Calculations with PBE in GPAW give the mean nearest-neighbour distance and maximum zone-centre phonon frequency without LO shift shown here. The set holds 9 crystals that contain silicon.

```
crystal           mean nearest-neighbour distance (Å)  max. phonon at Γ, no LO shift (cm⁻¹)
IrSi (CsCl type)                                 2.60                                   179
RuSi2 (fluorite)                                 2.46                                   250
Mg4SiGe (R-3m)                                   2.76                                   279
TiSi2 (fluorite)                                 2.58                                   293
Si2GeSn (P-4m2)                                  2.50                                   367
MoSi2 (P6_222)                                   2.57                                   406
SiGe (Pmm2)                                      2.41                                   459
Si3Ge (P2/m)                                     2.38                                   487
ZnSiN2 (P3m1)                                    1.79                                   986
```

Mean nearest-neighbour distance spans from 1.79 Å for ZnSiN2 to 2.76 Å for Mg4SiGe. So Mg4SiGe has the largest mean nearest-neighbour distance and ZnSiN2 the smallest mean nearest-neighbour distance. There is a tendency here. Crystals with a larger mean nearest-neighbour distance mostly show a lower maximum zone-centre phonon frequency without LO shift. One exception is TiSi2 compared with RuSi2. The mean nearest-neighbour distance of TiSi2 is larger (2.58 Å against 2.46 Å). Its maximum zone-centre phonon frequency without LO shift, 293 cm⁻¹, is still higher than the 250 cm⁻¹ of RuSi2.